## Films that contain oxygen and their calculated electron affinity, minimum direct gap and surface energy

This table gives the electron affinity, minimum direct gap and surface energy of 9 films that contain oxygen as calculated with LDA in CP2K.

```
crystal        crystal structure    film  electron affinity (eV)  minimum direct gap (eV)  surface energy (J/m²)
SiO2(100)                 rutile   6.4 Å                    4.31                     4.94                   1.74
V2O5(010)                   Pmmn   5.8 Å                    5.56                     1.59                   0.90
HgSO4(100)                Pmn2_1   9.8 Å                    6.44                     1.81                   0.48
SnO2(001)                   Pbcn   5.2 Å                    6.76                     0.99                   1.66
La2O3(0001)                P-3m1   6.0 Å                    2.06                     3.93                   0.96
TiSiO4(100)                 Cmmm  12.6 Å                    6.79                     1.10                   1.08
ZnO(110)             zinc blende   9.7 Å                    5.13                     1.16                   1.23
LaCuO2(11-20)               R-3m   5.8 Å                    1.90                     1.64                   1.00
Y2O3(11-20)                P-3m1   3.6 Å                    2.03                     3.16                   1.54
```

In the surface energy column, the top value is found for SiO2(100) and the bottom value for HgSO4(100), 1.74 J/m² and 0.48 J/m² respectively. In these data the electron affinity does not follow the surface energy in any evident way.